Crystals that contain oxygen: effective electron mass, electronic permittivity and minimum direct gap

Here are 6 crystals that contain oxygen, and for each one we've got the effective electron mass, electronic permittivity and minimum direct gap, computed with LDA using the unnamed code. The geometries come from an earlier relaxation with PBE.

```
crystal   structure  electron mass (mₑ)  electronic relative permittivity  minimum direct gap (eV)
LiNO3          R-3c                 4.0                             2.652                      3.3
NaNO3          R-3c                 2.3                             2.262                      3.2
AgNO3          R-3c                 1.8                             3.793                      1.8
CaSnB2O6        R-3                 0.7                             3.388                      3.9
MgSnB2O6        R-3                 0.7                             3.492                      3.5
SrSnB2O6        R-3                 0.7                             3.293                      3.9
```

Crystals with a larger minimum direct gap mostly have a smaller effective electron mass. LiNO3 and AgNO3 don't follow the trend. The minimum direct gap of LiNO3 is 3.3 eV, that of AgNO3 1.8 eV, yet LiNO3 has the larger effective electron mass: 4.0 mₑ against 1.8 mₑ. If you split off the 3 crystals that contain boron, their average effective electron mass is 0.7 mₑ, compared with 2.7 mₑ for the others.